Using UPET at the PET-OMAD-S level, we calculated the density and volume per atom of 10 crystals of space group I-43m. The table summarizes the results. The mean atomic mass is not a calculated result but follows from the chemical formula.

| crystal | density (g/cm³) | volume per atom (Å³) | mean atomic mass (u) |
|---|---|---|---|
| Si | 2.12 | 21.99 | 28 |
| K3SbS4 | 2.71 | 28.10 | 46 |
| Na3PSe4 | 3.65 | 23.63 | 52 |
| Na3AsSe4 | 3.94 | 24.23 | 57 |
| Li3NbO4 | 4.01 | 9.20 | 22 |
| Na3SbSe4 | 4.14 | 25.38 | 63 |
| Cu12As4S13 | 4.84 | 17.49 | 51 |
| Na3BiSe4 | 4.86 | 25.35 | 74 |
| Li3BiO4 | 5.96 | 10.24 | 37 |
| Li3TaO4 | 5.97 | 9.24 | 33 |

In most cases, the mean atomic mass is higher where the volume per atom is larger. Compared with Na3AsSe4, K3SbS4 has a larger volume per atom, 28.10 Å³ against 24.23 Å³, and nevertheless a lower mean atomic mass, 46 u against 57 u.

A further exception is Si: its volume per atom is larger than that of Li3BiO4 (21.99 Å³ against 10.24 Å³), yet its mean atomic mass is lower (28 u against 37 u). The largest volume per atom belongs to K3SbS4 (28.10 Å³), the smallest to Li3NbO4 (9.20 Å³).